### Table of lattice parameter c and band gap for crystals of space group I-4

Below are the lattice parameter c and band gap of 6 crystals of space group I-4. All values were calculated with RPBE using SIESTA 5.4.2.

| crystal | c (Å) | band gap (eV) |
|---|---|---|
| Cu2HgSnS4 | 11.5367 | 0.0 |
| Cu2ZnSnS4 | 11.1763 | 0.1 |
| LiLaZrHfO6 | 8.3399 | 3.5 |
| LiZrHfBiO6 | 8.3261 | 2.0 |
| LiYZrHfO6 | 8.3214 | 3.9 |
| LiScZrHfO6 | 8.2567 | 3.0 |

Lattice parameter c and band gap tend to move in opposite directions here: a larger band gap mostly comes with a smaller lattice parameter c. Compared with LiZrHfBiO6, LiLaZrHfO6 has the larger band gap (3.5 eV against 2.0 eV), yet its lattice parameter c, at 8.3399 Å against 8.3261 Å, is larger.